## Point defects in crystals that contain fluorine: gap between filled and empty levels and distance to the site's neighbours

Below are 14 point defects in crystals that contain fluorine. For each one the table gives the gap between filled and empty levels and distance to the site's neighbours, as calculated with r2SCAN in VASP.

| crystal | crystal structure | defect | gap between filled and empty levels (eV) | mean distance to neighbours (Å) |
|---|---|---|---|---|
| MgF2 | P4_2/mnm | Zn-doped, cell of 24 atoms | 6.80 | 2.03 |
| Rb2NaFeF6 | Fm-3m | K-doped, cell of 40 atoms | 2.72 | 2.95 |
| ZnSnF6 | R-3 | Pb-doped, cell of 32 atoms | 3.33 | 2.08 |
| NaBiF4 | R-3m | Zn-doped, cell of 24 atoms | 0.00 | 2.30 |
| Cs2InAgF6 | Fm-3m | 8.33% O | 0.00 | 2.05 |
| CaBiS2F | – | 25% Br, sheet | 0.00 | 3.36 |
| YF3 | ReO3 type | Mn-doped, cell of 32 atoms | 0.00 | 2.00 |
| Cs2NaYF6 | Fm-3m | Lu-doped, cell of 40 atoms | 7.19 | 2.15 |
| NaHF2 | R-3m | Pb-doped, cell of 32 atoms | 0.97 | 2.61 |
| ZrZnF6 | Fm-3m | 16.7% O | 0.00 | 2.02 |
| SrCa3F8 | Pm-3m | 12.5% O | 1.56 | 2.64 |
| BaF2 | fluorite | La-doped, cell of 24 atoms | 0.00 | 2.44 |
| BaIF | P4/nmm | H-doped, cell of 24 atoms | 4.31 | 2.71 |
| NaCoF4 | Cmmm | 25% O | 1.07 | 1.61 |

In this table, distance to the site's neighbours and gap between filled and empty levels show no clear relation to each other. For distance to the site's neighbours, the extremes are CaBiS2F with 25% Br (3.36 Å), with the largest value, and NaCoF4 with 25% O (1.61 Å), with the smallest value. A similar distance to the site's neighbours does not guarantee a similar gap between filled and empty levels. For Zn-doped MgF2 the values are 2.03 Å and 6.80 eV, for ZrZnF6 with 16.7% O they are 2.02 Å and 0.00 eV.